# Crystals of space group P4mm that contain tellurium: lattice parameter a, density and formation energy

Calculated values of lattice parameter a, density and formation energy are given for 15 crystals of space group P4mm that contain tellurium. The calculations used PBEsol in VASP. The mean atomic mass is fixed by the formula and does not depend on the calculations.

```
crystal        a (Å)  density (g/cm³)  formation energy (eV/atom)  mean atomic mass (u)
WTeO6         5.3590            6.207                     -1.5119                  50.9
MoTeO6        5.3305            4.854                     -1.4105                  39.9
CrTeO6        5.1668            4.441                     -1.0935                  34.4
K2Ag2TeSe     4.5865            5.085                     -0.6112                  83.4
CdSn2Pb2Te5   4.3829            7.640                     -0.1539                 140.2
LaSmSb2Te2    4.3406            7.467                     -1.1915                 131.3
LaCeSb2Te2    4.3388            7.415                     -1.2163                 129.6
LaYSb2Te2     4.2892            7.022                     -1.2189                 121.1
Ge2Sn2Te2SeS  4.1541            5.856                     -0.2393                  93.6
InAuTeSe      4.0864            9.031                     -0.1545                 129.6
LaInCu2Te2O2  4.0194            7.270                     -1.2365                  83.5
LaLuCu2Te2O2  4.0095            8.129                     -1.8504                  91.0
Cu3Te2        3.9938            7.862                     -0.0353                  89.2
AlAuTeSe      3.9255            8.247                     -0.2310                 107.6
BaPd2TeC      3.9119            7.896                     -0.0933                  98.0
```

The density and the lattice parameter a broadly run in opposite directions: crystals with a higher density generally have a smaller lattice parameter a. Compare CdSn2Pb2Te5 with Ge2Sn2Te2SeS: the density is 7.640 g/cm³ against 5.856 g/cm³, so higher for CdSn2Pb2Te5, while the lattice parameter a of CdSn2Pb2Te5 is larger, 4.3829 Å against 4.1541 Å. Moving one element down its group gives CrTeO6 5.1668 Å, MoTeO6 5.3305 Å, WTeO6 5.3590 Å, and the lattice parameter a increases at each step. Whether each of these crystals can actually be made is not settled by such calculations. Some are known only on paper.